The table below lists the maximum zone-centre phonon frequency without LO shift and mean nearest-neighbour distance of 8 crystals that contain niobium, which I calculated with SevenNet-l3i5 in SevenNet 0.13.0. The column with the mean atomic mass is determined by the formula of each crystal rather than by the calculations. Whether all of these crystals can be prepared is not something these calculations show. Several exist only as hypothetical structures.

```
crystal           mean atomic mass (u)  max. phonon at Γ, no LO shift (cm⁻¹)  mean nearest-neighbour distance (Å)
NbZn2AsO7 (C2/m)                 37.33                                   884                               1.8346
Sr2NbRuO6 (I4/m)                 46.52                                   728                               2.1437
TaNbB2 (Amm2)                    73.87                                   547                               2.1517
KNaTaNbO6 (Pmmm)                 43.19                                   849                               2.1708
Zr4NbO10 (Immm)                  41.19                                   619                               2.2100
NbC (WC type)                    52.46                                   459                               2.2858
TaNbP2 (Imm2)                    83.95                                   326                               2.5344
NbCd (Pmma)                     102.66                                   158                               2.8448
```

The lowest maximum zone-centre phonon frequency without LO shift in this set is that of NbCd (158 cm⁻¹), and the highest is that of NbZn2AsO7 (884 cm⁻¹). As a rule, though with some exceptions, I find a lower maximum zone-centre phonon frequency without LO shift for crystals whose mean atomic mass is higher. This does not hold for Sr2NbRuO6 and Zr4NbO10. Although the mean atomic mass of Sr2NbRuO6 is higher (46.52 u compared with 41.19 u), its maximum zone-centre phonon frequency without LO shift of 728 cm⁻¹ is higher than the 619 cm⁻¹ of Zr4NbO10. I find a mean maximum zone-centre phonon frequency without LO shift of 770 cm⁻¹ for the 4 crystals that contain oxygen, and 372 cm⁻¹ for the rest.